# A look at lattice parameter c, minimum optical phonon frequency and lattice thermal conductivity at 300 K in crystals of space group I4_1/a

The following table brings together 7 crystals of space group I4_1/a, with lattice parameter c, minimum optical phonon frequency and lattice thermal conductivity at 300 K for each, as calculated with r2SCAN in the unnamed program.

```
crystal	c (Å)	min. optical phonon at Γ (cm⁻¹)	lattice thermal conductivity at 300 K (W/(m K))
BaMoO4	12.7554	77.14	2.6
BaWO4	12.6826	62.17	2.5
MoPbO4	12.0664	60.33	1.3
SrMoO4	11.9841	96.38	3.6
SrWO4	11.9324	75.02	3.1
CaMoO4	11.3824	113.33	3.4
CaWO4	11.3414	84.83	2.9
```

There is a general trend linking the two properties. Crystals whose minimum optical phonon frequency is higher mostly have a lattice thermal conductivity at 300 K that is higher too. Not every crystal follows suit. Although BaMoO4 exceeds SrWO4 in minimum optical phonon frequency, with 77.14 cm⁻¹ against 75.02 cm⁻¹, its lattice thermal conductivity at 300 K of 2.6 W/(m K) is lower than that of SrWO4, which is 3.1 W/(m K).